The volume per atom, longitudinal speed of sound and band gap shown here for 9 crystals that contain oxygen were not measured but calculated, with revPBE as implemented in the unnamed code.

| crystal | structure | volume per atom (Å³) | longitudinal speed of sound (km/s) | band gap (eV) |
|---|---|---|---|---|
| ScAlO3 | cubic perovskite | 9.86 | 9.4 | 1.4 |
| Li3Al2GaO6 | C2/m | 8.79 | 7.9 | 4.8 |
| AlSbO3 | cubic perovskite | 10.80 | 7.3 | 1.2 |
| BaBe3O4 | P-62c | 11.24 | 7.3 | 4.5 |
| Li3AlGa2O6 | C2/m | 9.10 | 7.2 | 4.1 |
| AlRuO3 | cubic perovskite | 10.39 | 7.1 | 0.0 |
| AlBiO3 | cubic perovskite | 11.11 | 6.2 | 1.5 |
| BaTaAlPbO6 | F-43m | 12.90 | 5.7 | 3.4 |
| TaAlPb2O6 | Fm-3m | 12.62 | 5.4 | 2.8 |

The volume per atom and the longitudinal speed of sound tended to move in opposite directions: where the volume per atom was larger, the longitudinal speed of sound was usually lower. A comparison of BaBe3O4 and AlRuO3 gave a contrary result: BaBe3O4 had a larger volume per atom (11.24 Å³, against 10.39 Å³ for AlRuO3), but its longitudinal speed of sound was higher (7.3 km/s, against 7.1 km/s). The highest longitudinal speed of sound in the table was found for ScAlO3 (9.4 km/s), the lowest for TaAlPb2O6 (5.4 km/s).